## Calculated band gaps for crystals that contain lanthanum

Below, the band gaps of 10 crystals that contain lanthanum are shown. These values were obtained from r2SCAN+rVV10 calculations in VASP 6.6.1. Before these calculations, the structures had been relaxed with LDA. Unlike the other columns, the mean atomic mass is taken from the formula. No calculation is needed for it.

| crystal | mean atomic mass (u) | band gap (eV) |
|---|---|---|
| La2GaAg4Pb (R-3m) | 123 | 0.0 |
| La2GaCdAg4 (R-3m) | 111 | 0.0 |
| La2Hf3Ag2O10 (I4/mmm) | 70 | 1.9 |
| La2Zr3Ag2O10 (I4/mmm) | 55 | 1.9 |
| La2TiRuO6 (P4/mmm) | 52 | 0.0 |
| La2Ag2Ge3O10 (I4/mmm) | 51 | 0.9 |
| La2YScO6 (P4/mmm) | 51 | 2.2 |
| La2Ti3Ag2O10 (I4/mmm) | 47 | 1.7 |
| LaLuAl2O6 (I-42m) | 46 | 4.4 |
| La2ScAlO6 (P4/mmm) | 45 | 3.4 |

A tendency is seen between band gap and mean atomic mass. Where the band gap is larger, the mean atomic mass is mostly lower. La2Hf3Ag2O10 is an exception. Its band gap is larger than that of La2Ag2Ge3O10 (1.9 eV against 0.9 eV). Yet its mean atomic mass, 70 u, is higher than that of La2Ag2Ge3O10, 51 u. If only the 6 crystals that contain silver are taken, the mean band gap is 1.1 eV. For the others, the mean is 2.5 eV. Calculations of this kind do not show whether all of these crystals can be made. Some of them exist only on paper.